# Crystals that contain zirconium: minimum direct gap, volume per atom and formation energy

Each row of the table is one of 17 crystals that contain zirconium, and the columns give its minimum direct gap, volume per atom and formation energy. The numbers were calculated in VASP with PBEsol.

| crystal | minimum direct gap (eV) | volume per atom (Å³) | formation energy (eV/atom) |
|---|---|---|---|
| Sr2ZrSnS6 (P-3m1) | 0.56 | 23.8 | -1.3386 |
| Zr2SiGeO8 (P3m1) | 3.82 | 23.8 | -2.6299 |
| Zr4PdPt3Ge4 (P-43m) | 0.99 | 19.1 | -0.9820 |
| ZrNiGe (half-Heusler) | 0.98 | 16.4 | -0.8448 |
| ZrSO (P2_13) | 3.04 | 15.3 | -2.6202 |
| BaZr2O5 (C2/m) | 3.34 | 15.1 | -3.3713 |
| BaZrHfPbO6 (Pmm2) | 3.74 | 14.4 | -3.0352 |
| ZrHfSnPbO6 (Imm2) | 2.02 | 14.1 | -2.5846 |
| SrZrTiPbO6 (P4mm) | 2.26 | 13.2 | -2.9026 |
| ZrHf2N4 (R3m) | 0.85 | 13.1 | -1.7514 |
| Sc2ZrPbO6 (R32) | 2.33 | 12.7 | -2.9094 |
| Sc2ZrPbO6 (I-42m) | 2.71 | 12.4 | -2.8906 |
| ScZr2CuO6 (I-42m) | 0.95 | 12.3 | -2.7238 |
| Zr2HfSi2GeN8 (Cm) | 0.87 | 11.7 | -1.0282 |
| Zr3Si2O10 (C2/m) | 2.92 | 11.6 | -3.0531 |
| ZrTiZn2O6 (R3) | 2.79 | 11.4 | -2.5275 |
| ZrHf2GeO8 (P-42m) | 3.99 | 10.5 | -3.1865 |

- Of the crystals listed, ZrHf2GeO8 has the largest minimum direct gap (3.99 eV) and Sr2ZrSnS6 the smallest (0.56 eV).
- Across the table, a higher formation energy tends to go with a smaller minimum direct gap.
- Compare Zr2SiGeO8 with Sc2ZrPbO6 (R32). Although Zr2SiGeO8 has the higher formation energy (-2.6299 eV/atom, against -2.9094 eV/atom), its minimum direct gap of 3.82 eV is larger than the 2.33 eV of Sc2ZrPbO6 (R32).
- Of the crystals in the table, 12 contain oxygen. Their minimum direct gap averages 2.83 eV, while the other crystals average 0.85 eV.